Crystals that contain tantalum: density and mean nearest-neighbour distance

The density and mean nearest-neighbour distance below were calculated for 8 crystals that contain tantalum with PET-OMAD-S, using UPET. The column of mean atomic mass follows directly from each formula.

```
crystal,structure,density (g/cm³),mean nearest-neighbour distance (Å),mean atomic mass (u)
TaBe2,cubic Laves,9.711,2.42,66
TaVAl6,Cmmm,5.428,2.67,49
Ta3WC4,C2/m,14.929,2.19,97
TaVO5,Cmcm,4.628,1.81,45
HfTa3Si8,Amm2,8.788,2.52,79
TaNb2C3,Immm,10.129,2.21,67
TaNbW2Mo2,Amm2,14.302,2.72,139
Ta3WC2N2,Cm,15.080,2.20,97
```

A higher density tends to go with a higher mean atomic mass. Compare Ta3WC2N2 with TaNbW2Mo2. With 15.080 g/cm³, Ta3WC2N2 has the higher density (against 14.302 g/cm³), yet its mean atomic mass of 97 u is lower than the 139 u of TaNbW2Mo2.

Density is mean atomic mass over volume per atom. For TaNbW2Mo2 the heavier atoms are outweighed by a larger volume per atom (16.13 Å³ against 10.72 Å³ for Ta3WC2N2), so TaNbW2Mo2 is the less dense of the two. For the 3 crystals that contain tungsten, the mean density comes to 14.770 g/cm³. The remaining crystals give 7.737 g/cm³.